## Results for crystals of three elements: minimum optical phonon frequency, shear modulus, mean nearest-neighbour distance and density

The table lists minimum optical phonon frequency, shear modulus, mean nearest-neighbour distance and density for 9 crystals of three elements, calculated with PET-OMat-S in UPET.

```
crystal            min. optical phonon at Γ (cm⁻¹)  shear modulus (GPa)  mean nearest-neighbour distance (Å)  density (g/cm³)
Si2Ge3Sn (I-4m2)                             61.90                   39                               2.4821              4.5
Al4Ni3Ag (Cmmm)                              97.91                   58                               2.5456              6.2
ZnHg2Te3 (Imm2)                              24.82                   16                               2.7494              6.9
CrAlFe2 (Heusler)                           211.70                  107                               2.4507              7.0
Nb3CN2 (Immm)                               127.80                  144                               2.1868              7.8
Zr3Ta3Sb2 (Pmm2)                             63.00                   37                               2.7882             10.8
WMo3N4 (P3m1)                                56.97                  205                               2.1653             10.8
Zn3Pt3Sn2 (Pmm2)                             22.91                   20                               2.6878             11.9
MnCuPt (P3m1)                                73.82                   51                               2.6111             12.3
```

Crystals with a larger mean nearest-neighbour distance tend to have a lower shear modulus, though not in every case. The tendency does not hold for Al4Ni3Ag and Si2Ge3Sn. Although the mean nearest-neighbour distance of Al4Ni3Ag is larger (2.5456 Å compared with 2.4821 Å), its shear modulus of 58 GPa is higher than the 39 GPa of Si2Ge3Sn. Among these crystals, WMo3N4 has the highest shear modulus, 205 GPa, and ZnHg2Te3 has the lowest, 16 GPa.